### Films that contain cobalt compared by net spin moment per atom and density of states near the Fermi level

Here are 6 films that contain cobalt, each with its net spin moment per atom and density of states near the Fermi level. None of these numbers is measured. They come from BLYP calculations that I ran in SIESTA. The geometries were relaxed beforehand, using PBEsol.

```json
[
  {"crystal": "CoCu3(110)", "crystal structure": "Pmmm", "film": "6.1 Å", "net moment per atom (μB)": 0.363, "DOS within 0.2 eV of the Fermi level (states/eV per atom)": 0.820},
  {"crystal": "Ti2Co(101)", "crystal structure": "I4/mmm", "film": "11.3 Å", "net moment per atom (μB)": 0.009, "DOS within 0.2 eV of the Fermi level (states/eV per atom)": 1.054},
  {"crystal": "CoAg(10-10)", "crystal structure": "R-3m", "film": "6.2 Å", "net moment per atom (μB)": 0.861, "DOS within 0.2 eV of the Fermi level (states/eV per atom)": 1.128},
  {"crystal": "FeCoNi(100)", "crystal structure": "I4mm", "film": "4.9 Å", "net moment per atom (μB)": 1.680, "DOS within 0.2 eV of the Fermi level (states/eV per atom)": 1.167},
  {"crystal": "CoPd(001)", "crystal structure": "C2/m", "film": "17.5 Å", "net moment per atom (μB)": 1.103, "DOS within 0.2 eV of the Fermi level (states/eV per atom)": 1.216},
  {"crystal": "Co3Rh(311)", "crystal structure": "Cu3Au type", "film": "5.4 Å", "net moment per atom (μB)": 1.570, "DOS within 0.2 eV of the Fermi level (states/eV per atom)": 1.347}
]
```

I see a general tendency for the net spin moment per atom to be larger when the density of states near the Fermi level is higher. It is a tendency, not a law. Ti2Co(101) and CoCu3(110) break the pattern. With 1.054 states/eV per atom, Ti2Co(101) has the higher density of states near the Fermi level (against 0.820 states/eV per atom for CoCu3(110)), while its net spin moment per atom of 0.009 μB is smaller than the 0.363 μB of CoCu3(110). If I sort the table by density of states near the Fermi level, Co3Rh(311) comes out on top at 1.347 states/eV per atom and CoCu3(110) at the bottom at 0.820 states/eV per atom.